For 10 crystals that contain antimony, I calculated the Fermi velocity and density of states near the Fermi level with r2SCAN, using VASP 6.6.1. The values are collected below. Before these calculations, the structures were relaxed with a different method, PBE.

```
crystal  structure  mean Fermi velocity (×10⁵ m/s)  DOS within 0.2 eV of the Fermi level (states/eV per atom)
AlBSbAs        R3m                           3.921                                                        0.2
HgSiSb2        R3m                           4.485                                                        0.3
GaSb         I-4m2                          12.746                                                        0.4
GaInSbN         Cm                           6.502                                                        0.3
Ga2SbN         R3m                           5.415                                                        0.3
GaInSb2       R-3m                           8.820                                                        0.6
CdSb          Pmmm                          12.094                                                        0.5
HgSbSe2       P3m1                           2.606                                                        0.6
InAlSb2         Cm                           8.768                                                        0.4
Mn2CdSb      P-6m2                           3.488                                                        0.7
```

In this set of crystals, the Fermi velocity and the density of states near the Fermi level do not appear to be related in any clear way.